**Formation energy, mean nearest-neighbour distance and density of crystals that contain hafnium**

We have now calculated the formation energy, mean nearest-neighbour distance and density for 9 crystals that contain hafnium, using SevenNet-l3i5+D3(BJ) in SevenNet, and the results are collected in the table. We did not calculate the mean atomic mass. It is simply worked out from the formula.

| crystal | structure | formation energy (eV/atom) | mean atomic mass (u) | mean nearest-neighbour distance (Å) | density (g/cm³) |
|---|---|---|---|---|---|
| Hf3SnS8 | P2/m | −1.405 | 75.89 | 2.5429 | 5.8 |
| HfTiBr8 | P2 | −1.515 | 86.56 | 2.4855 | 4.7 |
| RbHf2AlS5O | Amm2 | −1.637 | 64.57 | 2.2956 | 4.7 |
| ZrHf3S8 | P2/m | −1.684 | 73.60 | 2.5386 | 5.6 |
| Sr2HfSnO6 | P4/mbm | −2.925 | 56.84 | 2.1763 | 6.9 |
| ZrHfSi2O8 | I-4m2 | −3.210 | 37.82 | 1.7172 | 5.7 |
| ZrHfO4 | I4_1/a | −3.478 | 55.62 | 2.0592 | 8.2 |
| Ba2Hf7O16 | R-3 | −3.523 | 71.20 | 2.1252 | 9.1 |
| ZrHf3O8 | C222 | −3.526 | 62.89 | 2.0607 | 7.4 |

Of the crystals in the table, Hf3SnS8 has the largest mean nearest-neighbour distance, at 2.5429 Å, and ZrHfSi2O8 the smallest, at 1.7172 Å. On the whole, the mean nearest-neighbour distance follows the mean atomic mass upward, although some crystals may not fit the trend. The trend does not hold for HfTiBr8 compared with Hf3SnS8. With 86.56 u against 75.89 u, HfTiBr8 has the higher mean atomic mass, but its mean nearest-neighbour distance of 2.4855 Å is smaller than that of Hf3SnS8, which is 2.5429 Å.

As a caveat, this kind of calculation does not show which of these crystals can be made, and some exist only on paper.